Computed electron affinity, band gap and ionisation energy for films with (11-20) faces

Listed below are the electron affinity, band gap and ionisation energy of 12 films with (11-20) faces. All values were calculated with vdW-DF2 in SIESTA 5.4.2. The structures had been relaxed with PBE before these calculations.

| crystal | crystal structure | film | electron affinity (eV) | band gap (eV) | ionisation energy (eV) |
|---|---|---|---|---|---|
| K2HCl(11-20) | R-3m | 4.3 Å | 0.740 | 3.486 | 4.225 |
| KCaCO3F(11-20) | P-6m2 | 7.7 Å | 2.124 | 3.761 | 5.886 |
| Na3ICl2(11-20) | P-3m1 | 8.5 Å | 2.493 | 3.208 | 5.701 |
| Al5As3P2(11-20) | R3m | 4.0 Å | 3.518 | 2.299 | 5.818 |
| Ga2SbAs(11-20) | P3m1 | 4.2 Å | 3.783 | 1.482 | 5.264 |
| B2PN(11-20) | R3m | 5.8 Å | 4.307 | 1.372 | 5.679 |
| ZnGeSeC(11-20) | R3m | 5.3 Å | 4.534 | 0.304 | 4.838 |
| LiNbO3(11-20) | R3c | 7.8 Å | 4.537 | 2.959 | 7.496 |
| MnCdTe2(11-20) | R3m | 6.9 Å | 4.570 | 0.154 | 4.724 |
| Ga2PN(11-20) | P3m1 | 5.3 Å | 4.737 | 0.880 | 5.617 |
| MgSnN2(11-20) | P3m1 | 6.9 Å | 4.887 | 0.479 | 5.366 |
| ZnGeN2(11-20) | R3m | 6.4 Å | 5.234 | 0.698 | 5.933 |

Among these crystals, KCaCO3F(11-20) has the largest band gap, at 3.761 eV, and MnCdTe2(11-20) the smallest band gap, at 0.154 eV. A larger band gap mostly goes with a smaller electron affinity. Compared with ZnGeSeC(11-20), Ga2PN(11-20) has the larger band gap (0.880 eV against 0.304 eV), yet its electron affinity is larger, at 4.737 eV against 4.534 eV.